Using MACE-MPA-0 as implemented in MACE, we computed the elastic constant C12, longitudinal speed of sound, volume per atom and shear modulus of 9 crystals that contain iridium. The table below summarizes these values.

```
crystal	C12 (GPa)	longitudinal speed of sound (km/s)	volume per atom (Å³)	shear modulus (GPa)
LaIrPb2O6 (R-3)	63.45	3.6	15.506	25
GaIr3Ge2 (P6/mmm)	144.48	4.7	17.115	72
Sr2TiIrS6 (I4/m)	63.43	5.0	21.045	30
TiAlIr (I4mm)	136.68	5.2	15.140	73
TaIr2Mo (P4/mmm)	158.24	5.3	15.487	136
PtIrMo6 (Pm-3)	221.34	5.5	15.498	73
Nb2Co3Ir3 (P-4m2)	219.70	5.7	13.816	131
NbIr3 (Cu3Au type)	258.98	5.9	15.203	202
Sr2TiIrO6 (P4/mmm)	129.32	6.3	12.519	74
```

Crystals with a higher longitudinal speed of sound tend to have a smaller volume per atom. An exception is Sr2TiIrS6: its longitudinal speed of sound is higher than that of LaIrPb2O6 (5.0 km/s against 3.6 km/s), yet its volume per atom is larger (21.045 Å³ against 15.506 Å³). The volume per atom ranges from 12.519 Å³ for Sr2TiIrO6 up to 21.045 Å³ for Sr2TiIrS6.